Table of minimum optical phonon frequency, formation energy and lattice parameter a for crystals of space group Pmm2 that contain carbon

For 7 crystals of space group Pmm2 that contain carbon, minimum optical phonon frequency, formation energy and lattice parameter a as calculated with PET-MAD-S 1.6 using UPET 0.3.1.

\begin{tabular}{lrrr}
\hline
crystal & min. optical phonon at Γ (cm⁻¹) & formation energy (eV/atom) & a (Å) \\
\hline
Ti2Ta2CN3 & 90.2 & -1.4321 & 3.0596 \\
Si3GeC4 & 215.6 & -0.1675 & 3.1199 \\
VSnPbC & -52.2 & 0.5764 & 3.1238 \\
SiPb2C & 39.2 & 0.4358 & 3.1517 \\
Si3PbC4 & 132.4 & 0.2449 & 3.2144 \\
Si3SnC4 & 172.2 & 0.0081 & 3.1967 \\
TaSiSnC & 73.5 & 0.5214 & 2.9732 \\
\hline
\end{tabular}

Formation energy tends to fall as minimum optical phonon frequency rises in this table. For Si3SnC4 the minimum optical phonon frequency is higher than for Ti2Ta2CN3 (172.2 cm⁻¹, 90.2 cm⁻¹), but the formation energy is higher (0.0081 eV/atom, −1.4321 eV/atom). Mean minimum optical phonon frequency: 39.8 cm⁻¹ for the 3 crystals that contain lead, 137.9 cm⁻¹ for the rest. Any negative frequency in the table represents an imaginary phonon mode, meaning that the structure cannot be stable in this form.